Density of states near the Fermi level and maximum atomic spin moment for films that contain titanium

Here is what I got for 8 films that contain titanium. The table lists their density of states near the Fermi level and maximum atomic spin moment, all calculated with LDA in FLEUR MaX-R8.1. For the structures I used PBEsol relaxations done in advance, with a different method from the one used here.

\begin{tabular}{lrrrr}
\hline
crystal & crystal structure & film & DOS within 0.2 eV of the Fermi level (states/eV per atom) & max. spin moment of an atom (μB) \\
\hline
Ti2Co3Pt3(111) & – & 8 Å, Pt at the surface & 1.2 & 0.7 \\
Ti7Te2S5(11-20) & – & 11 Å, Te at the surface & 0.8 & 0.3 \\
Ti2ZnAg(110) & P4/mmm & 8.0 Å & 1.5 & 0.6 \\
TiCo3(111) & – & 8 Å, Co at the surface & 1.4 & 1.0 \\
Zr3Ti(10-10) & – & 11 Å, Ti at the surface & 1.7 & 0.0 \\
HfTi6Al(0001) & – & 9 Å, Al at the surface & 1.6 & 0.1 \\
TiFeRu2(110) & – & 9 Å, Fe at the surface & 0.9 & 2.9 \\
TiMnCo2(110) & – & 8 Å, Mn at the surface & 0.8 & 3.3 \\
\hline
\end{tabular}

In general, the density of states near the Fermi level goes down as the maximum atomic spin moment goes up. Where the maximum atomic spin moment is larger, the density of states near the Fermi level tends to be lower. It doesn't hold for every pair. For TiCo3(111) I get a maximum atomic spin moment of 1.0 μB and a density of states near the Fermi level of 1.4 states/eV per atom, for Ti7Te2S5(11-20) a maximum atomic spin moment of 0.3 μB and a density of states near the Fermi level of 0.8 states/eV per atom, so TiCo3(111) has the larger maximum atomic spin moment but its density of states near the Fermi level is higher. I get the largest maximum atomic spin moment for TiMnCo2(110), 3.3 μB, and the smallest maximum atomic spin moment for Zr3Ti(10-10), 0.0 μB.